# Calculated density of states near the Fermi level, work function and mean nearest-neighbour distance for films that contain zirconium

Using VASP with PBE, we calculated the density of states near the Fermi level, work function and mean nearest-neighbour distance for 17 films that contain zirconium. The table shows what came out.

```
crystal            crystal structure                     film  DOS within 0.2 eV of the Fermi level (states/eV per atom)  work function (eV)  mean nearest-neighbour distance (Å)
ZrTa2C3(001)                       –  13 Å, Zr at the surface                                                      0.305                3.19                                2.236
ZrHf5N6(100)                    C2/m                   14.5 Å                                                      0.383                3.56                                2.220
ZrP2(010)                       Pnma                    3.5 Å                                                      0.388                4.48                                2.353
Zr2HfCN2(001)                   Immm                    4.9 Å                                                      0.404                2.59                                2.235
ZrNbCN(110)                   P4/mmm                    9.1 Å                                                      0.405                2.97                                2.188
ZrSi(010)                       Pnma                    5.7 Å                                                      0.421                3.74                                2.553
Zr4Hf2C3N3(100)                 C2/m                    4.9 Å                                                      0.463                3.29                                2.236
ZrTe(11-20)                  WC type                   15.2 Å                                                      0.501                3.64                                2.908
Zr5CN4(110)                   I4/mmm                    4.6 Å                                                      0.503                2.51                                2.219
ZrHfSi2(100)                       –  11 Å, Zr at the surface                                                      0.518                3.62                                2.622
CaZrCu2Sn2(11-20)                R3m                    9.0 Å                                                      0.558                3.76                                2.690
ZrTiN2(110)                   P4/mmm                    4.5 Å                                                      0.574                2.51                                2.122
ZrNiP2(100)                   P4/nmm                    7.2 Å                                                      0.670                4.54                                2.392
ZrTiN(010)                      Cmmm                   15.4 Å                                                      0.833                3.31                                2.149
ZrHfNiP(010)                  P2_1/m                    5.4 Å                                                      1.177                3.56                                2.456
MgZr2TiBi2(100)                 Immm                    4.2 Å                                                      1.223                3.56                                2.963
Mg2Zr9Al(111)                      –   8 Å, Mg at the surface                                                      1.581                4.08                                3.002
```

As a rule of thumb for this table, the mean nearest-neighbour distance is larger in crystals whose work function is larger. Not every pair fits. ZrP2(010) has a work function of 4.48 eV and MgZr2TiBi2(100) one of 3.56 eV, so the work function of ZrP2(010) is larger, but the mean nearest-neighbour distance of ZrP2(010) is smaller: 2.353 Å, compared with 2.963 Å for MgZr2TiBi2(100). If we split the table, the 3 crystals that contain phosphorus come to a mean work function of 4.19 eV, compared with 3.31 eV for the others.